### Calculated band gap, volume per atom and formation energy of crystals that contain oxygen

Listed below are 12 crystals that contain oxygen together with their band gap, volume per atom and formation energy, as calculated with PBEsol+D3 using GPAW 26.7.0.

| crystal | band gap (eV) | volume per atom (Å³) | formation energy (eV/atom) |
|---|---|---|---|
| BaCaSn2O6 (P4/mmm) | 1.4 | 13.335 | −2.30 |
| CaSnO3 (R-3) | 3.2 | 13.187 | −2.41 |
| Ba3SnO (Pm-3m) | 0.0 | 31.173 | −1.50 |
| ZnO (zinc blende) | 0.6 | 11.658 | −1.47 |
| InO (I4/mmm) | 0.7 | 17.823 | −1.40 |
| TeO3 (R-3c) | 1.5 | 11.319 | −1.02 |
| CaSn2PbO6 (P4/mmm) | 1.8 | 13.089 | −1.87 |
| AlO (I4/mmm) | 2.6 | 12.815 | −2.36 |
| Ba3PbO (Pm-3m) | 0.0 | 31.468 | −1.47 |
| TlO (I4/mmm) | 0.0 | 19.621 | −0.72 |
| GaO (I4/mmm) | 1.5 | 13.844 | −1.60 |
| Al2O3 (R-3c) | 6.0 | 8.572 | −3.13 |

- Of all entries, TlO shows the highest formation energy and Al2O3 the lowest, with values of −0.72 eV/atom and −3.13 eV/atom.
- A crystal with a larger band gap usually has a lower formation energy, with some exceptions.
- TeO3 and Ba3SnO run against this tendency. TeO3 has the larger band gap of the two (1.5 eV and 0.0 eV), while its formation energy is higher (−1.02 eV/atom and −1.50 eV/atom).
- The series AlO −2.36 eV/atom, GaO −1.60 eV/atom, InO −1.40 eV/atom, TlO −0.72 eV/atom differs in only one element, taken from successive rows of the same group. The formation energy rises at each step.